# On the maximum gap near the Fermi level and distance to the site's neighbours of point defects in crystals that contain tellurium

Here we turn to 9 point defects in crystals that contain tellurium. Their maximum gap near the Fermi level and distance to the site's neighbours, as listed in the table, come from calculations with PBE performed in VASP 6.6.1.

```
crystal   crystal structure                                              defect  max. gap near the Fermi level (eV)  mean distance to neighbours (Å)
Ca2TeSe                R-3m                          Cl-doped, cell of 28 atoms                               1.644                           3.1293
Mg3ZnTe4              P-43m                          Hg-doped, cell of 32 atoms                               1.575                           2.8725
Sb2Te2Se                  –                                        25% P, sheet                               0.851                           2.6627
PtTe2                     –                                     14.3% In, sheet                               0.643                           2.9788
BiSbTe3                   –                                     16.7% As, sheet                               0.520                           3.0320
Zn2TeSe                 R3m                          In-doped, cell of 28 atoms                               0.426                           2.7810
Pb2TeS                 R-3m  14.3% Se, −1.5% biaxial strain in the (0001) plane                               0.363                           3.0920
Sc2Te2Se                  –                                       25% Ge, sheet                               0.359                           2.6065
CdPbTeSe                R3m                          Br-doped, cell of 28 atoms                               0.332                           3.2485
```

Within this set, Br-doped CdPbTeSe shows the largest distance to the site's neighbours and Sc2Te2Se with 25% Ge the smallest. Ordering the crystals by distance to the site's neighbours does not bring any clear order into their values of maximum gap near the Fermi level.